Table of c-axis thermal expansion coefficient at 300 K and density for crystals of space group P-3m1

Here we compare 15 crystals of space group P-3m1. We calculate their c-axis thermal expansion coefficient at 300 K and density with PET-OMAD-S, using UPET.

| crystal | c-axis thermal expansion coefficient at 300 K (×10⁻⁶/K) | density (g/cm³) |
|---|---|---|
| Sr2CaBi2 | −5.2 | 5.62 |
| SiGe | 0.5 | 3.94 |
| TaMoC2 | 1.0 | 11.58 |
| CaCd2P2 | 4.5 | 5.01 |
| TiTaN2 | 4.6 | 10.56 |
| Sc2GaN3 | 6.8 | 5.29 |
| InAg2Au | 7.0 | 12.08 |
| Al3Ni2 | 9.4 | 4.88 |
| CaZn2P2 | 10.7 | 4.18 |
| CaBe2As2 | 11.4 | 4.00 |
| AgPt | 13.2 | 16.07 |
| CaMg2N2 | 20.4 | 2.97 |
| CaMg2Sb2 | 27.0 | 3.98 |
| BaCd2As2 | 27.3 | 6.35 |
| SrMg2Sb2 | 32.1 | 4.27 |

Of all entries, AgPt shows the highest density (16.07 g/cm³), while CaMg2N2 shows the lowest density (2.97 g/cm³). Here the c-axis thermal expansion coefficient at 300 K gives no clear guide to the density. If we take the 6 crystals that contain calcium, their density averages 4.29 g/cm³. The rest average 8.34 g/cm³.